Minimum direct gap and ionisation energy calculated for films that contain silver

Using VASP 6.6.1 with r2SCAN, we calculated the minimum direct gap and ionisation energy of 10 films that contain silver. The table summarizes the values.

```
crystal          crystal structure    film  minimum direct gap (eV)  ionisation energy (eV)
GaInAg2Se4(100)                I-4   6.0 Å                     1.08                     5.8
Zn2AgBO4(100)                I-42m   4.7 Å                     1.49                     6.5
BaAg2SnS4(010)                I222   7.1 Å                     2.05                     5.9
Ag4TeSe(010)                    Pc   4.3 Å                     1.65                     5.2
AlAgO2(010)                 Pna2_1   3.4 Å                     1.94                     6.3
AgReO4(001)                 I4_1/a   8.5 Å                     2.31                     7.4
TlAgTe(010)                   Pnma   4.8 Å                     0.70                     3.9
AgSbSe(010)                   Pnma   4.3 Å                     0.52                     5.1
SrAgSF(100)                 P4/nmm   6.1 Å                     0.96                     3.7
LuAgSe2(001)            P2_12_12_1  13.4 Å                     1.70                     6.1
```

The minimum direct gap and the ionisation energy mostly move in the same direction. A crystal with a larger minimum direct gap usually also has a higher ionisation energy. Comparing BaAg2SnS4(010) with Zn2AgBO4(100) shows an exception. The minimum direct gap of BaAg2SnS4(010) is larger (2.05 eV against 1.49 eV), while its ionisation energy is lower (5.9 eV against 6.5 eV).

The same departure from the tendency is seen for SrAgSF(100) relative to AgSbSe(010). SrAgSF(100) has a larger minimum direct gap, 0.96 eV as opposed to 0.52 eV. Its ionisation energy is nevertheless lower, at 3.7 eV compared with 5.1 eV for AgSbSe(010). Splitting the table by whether the crystals contain oxygen gives 3 crystals with a mean ionisation energy of 6.7 eV, and a mean of 5.1 eV for the rest. At the upper end of the ionisation energy values is AgReO4(001), with 7.4 eV. At the lower end is SrAgSF(100), with 3.7 eV.